The volume per atom and density of states near the Fermi level shown here for 19 crystals that contain phosphorus were not measured but calculated, with r2SCAN+rVV10 as implemented in the unnamed code.

| crystal | volume per atom (Å³) | DOS within 0.2 eV of the Fermi level (states/eV per atom) |
|---|---|---|
| NiPb3P4 (I-42m) | 24.9 | 0.22 |
| CdSiP2 (P3m1) | 21.5 | 0.29 |
| LiCd2P2 (I4/mmm) | 20.7 | 0.37 |
| Sr2NiCuP2 (P-6m2) | 20.0 | 0.36 |
| LiMg2P2 (I4/mmm) | 19.6 | 0.39 |
| InB2P3 (Fmm2) | 19.2 | 0.07 |
| ZnSiP2 (P3m1) | 19.0 | 0.17 |
| GaAu5P (P4/mmm) | 17.5 | 0.32 |
| ScAl2GaP4 (P4/mmm) | 16.9 | 0.25 |
| Sr2Ti2P2OF2 (I4/mmm) | 16.8 | 0.38 |
| MoP2 (Cmc2_1) | 14.7 | 0.16 |
| GaBP2 (P-3m1) | 14.4 | 0.28 |
| Ta2BP (R-3m) | 14.0 | 0.35 |
| LiCu2P2 (I4/mmm) | 14.0 | 0.18 |
| Li2MnCoP2 (P-4m2) | 13.1 | 0.48 |
| Ga2PN (P-3m1) | 12.9 | 0.31 |
| Al2PN (P-3m1) | 11.6 | 0.28 |
| GaNi7P2 (I4/mmm) | 11.3 | 0.49 |
| AlP2N3 (Fmm2) | 10.9 | 0.14 |

The values in the table gave no indication that the volume per atom depended on the density of states near the Fermi level in a systematic way. Of the crystals in the table, GaNi7P2 had the highest density of states near the Fermi level, at 0.49 states/eV per atom, and InB2P3 the lowest, at 0.07 states/eV per atom.

The calculations themselves did not show that all the crystals were attainable, and some were known only as theoretical structures.